## Table of maximum gap near the Fermi level and defect formation energy, point defects in crystals that contain germanium

For 14 point defects in crystals that contain germanium, the maximum gap near the Fermi level and defect formation energy were calculated in Quantum ESPRESSO with PBEsol. The results are tabulated here.

```
crystal     crystal structure                                                                defect  max. gap near the Fermi level (eV)  defect formation energy (eV)
SiGeN2O                    Cm                            O vacancy (next to 2 Si), cell of 29 atoms                                 3.5                         5.695
Mg2SiGeN4                  Pc                                   Si-on-Ge antisite, cell of 32 atoms                                 3.4                        -2.331
Si3Ge3N8                  P-6                                   Ge-on-Si antisite, cell of 28 atoms                                 3.2                         2.516
Ge2SiN4                P2_1/m                     Si-on-Ge antisite (site 2 of 2), cell of 28 atoms                                 2.8                        -2.351
Si2GeN4                    Pm                            Si vacancy (site 1 of 4), cell of 27 atoms                                 2.7                        11.752
SiGe5N8                   I-4                     Si-on-Ge antisite (site 1 of 2), cell of 28 atoms                                 2.1                        -2.288
GeSnO4                   Pnc2                                   Sn-on-Ge antisite, cell of 24 atoms                                 1.6                         0.197
Zn2GeSnO6                  R3                                          Sn vacancy, cell of 39 atoms                                 1.5                         9.343
Si5Ge                    P3m1                                      F interstitial, cell of 25 atoms                                 0.5                        -1.457
Si13Ge                     Cm                    Ge-on-Si antisite (site 3 of 13), cell of 42 atoms                                 0.5                         0.004
GeSb2Te3Se                  –           Sb vacancy (next to 3 Se and 3 Te), sheet, cell of 27 atoms                                 0.3                         0.746
GeTe                      R3m  Te vacancy, +1% biaxial strain in the (0001) plane, cell of 31 atoms                                 0.3                         2.046
Ge3TeSeS                 P3m1                                          Se vacancy, cell of 23 atoms                                 0.3                         2.123
Si2Ge3Sn                   Cm     Si-on-Ge antisite (next to 1 Ge, 1 Si and 2 Sn), cell of 36 atoms                                 0.2                         0.076
```

The defect formation energy and the maximum gap near the Fermi level show no consistent connection here. Averaged over the 6 crystals that contain nitrogen, the maximum gap near the Fermi level is 3.0 eV. Averaged over the others, it is 0.7 eV. The defects considered are neutral, and atoms are exchanged with the pure elements.